# Crystals that contain copper: degree of spin polarisation near the Fermi level, density of states near the Fermi level and net spin moment per atom

Using PBEsol as implemented in FLEUR MaX-R8.1, we obtain the degree of spin polarisation near the Fermi level, density of states near the Fermi level and net spin moment per atom of 10 crystals that contain copper, shown in the table. The structures come from a prior relaxation with PBE.

| crystal | degree of spin polarisation (%) | DOS within 0.2 eV of the Fermi level (states/eV per atom) | net moment per atom (μB) |
|---|---|---|---|
| Fe5CuPt2 (Cmmm) | 57.2 | 0.836 | 1.8 |
| Fe2CoCu (P2/m) | 54.0 | 0.872 | 1.7 |
| FeCu (I4_1/amd) | 55.9 | 0.893 | 1.2 |
| CoCu (P3m1) | 55.3 | 0.777 | 0.8 |
| CoCu (R-3m) | 64.6 | 0.971 | 0.8 |
| CoCu (WC type) | 66.3 | 1.038 | 0.8 |
| CoNi2Cu (Cmmm) | 72.8 | 1.292 | 0.7 |
| CoCuPt (P3m1) | 62.7 | 0.972 | 0.7 |
| Co3Cu3Sn2 (R-3m) | 44.6 | 0.698 | 0.4 |
| Ni3Cu (Cmmm) | 66.7 | 1.325 | 0.4 |

The highest density of states near the Fermi level belongs to Ni3Cu, with 1.325 states/eV per atom. At the other end, the density of states near the Fermi level of Co3Cu3Sn2 is lowest, with 0.698 states/eV per atom. The degree of spin polarisation near the Fermi level and the density of states near the Fermi level follow a common tendency, with a higher degree of spin polarisation near the Fermi level generally going with a higher density of states near the Fermi level. Compared with Fe2CoCu, Fe5CuPt2 has a higher degree of spin polarisation near the Fermi level (57.2 % against 54.0 %) but a lower density of states near the Fermi level (0.836 states/eV per atom against 0.872 states/eV per atom), contrary to the trend.